Calculated electron affinity, ionisation energy and band gap of films with (11-20) faces that contain silicon

For 10 films with (11-20) faces that contain silicon, the table gives the electron affinity, ionisation energy and band gap as calculated with PBEsol. The calculations were run in VASP.

| crystal | crystal structure | film | electron affinity (eV) | ionisation energy (eV) | band gap (eV) |
|---|---|---|---|---|---|
| SiGe3(11-20) | P3m1 | 9.9 Å, H-capped | 3.433 | 4.507 | 1.07 |
| CdSiTeC(11-20) | R3m | 5.8 Å | 4.493 | 5.199 | 0.71 |
| CaAl2Si2(11-20) | P-3m1 | 4.1 Å | 3.707 | 4.405 | 0.70 |
| Si9C(11-20) | R3m | 3.7 Å | 4.565 | 5.192 | 0.63 |
| BaTlSiH(11-20) | P3m1 | 9.0 Å | 3.333 | 3.779 | 0.45 |
| Si2PbC3(11-20) | P3m1 | 6.6 Å | 4.669 | 5.087 | 0.42 |
| Y3Si2I(11-20) | P-3m1 | 4.1 Å | 3.364 | 3.747 | 0.38 |
| Si2Ge5C(11-20) | P3m1 | 7.5 Å | 4.500 | 4.848 | 0.35 |
| SiC2(11-20) | P-3m1 | 4.4 Å | 4.633 | 4.791 | 0.16 |
| CaLi4MgSi2(11-20) | R3m | 4.5 Å | 2.912 | 3.066 | 0.15 |

At 4.669 eV, the electron affinity of Si2PbC3(11-20) is the largest in this set, while CaLi4MgSi2(11-20) has the smallest electron affinity, 2.912 eV. The electron affinity mostly follows the ionisation energy, so that a higher ionisation energy tends to come with a larger electron affinity.

One exception is CdSiTeC(11-20) compared with SiC2(11-20): its ionisation energy is higher, 5.199 eV against 4.791 eV, but its electron affinity of 4.493 eV is smaller than the 4.633 eV of SiC2(11-20). Taken together, the 5 crystals in the table that contain carbon have a mean electron affinity of 4.572 eV. For the other crystals, the mean is 3.350 eV.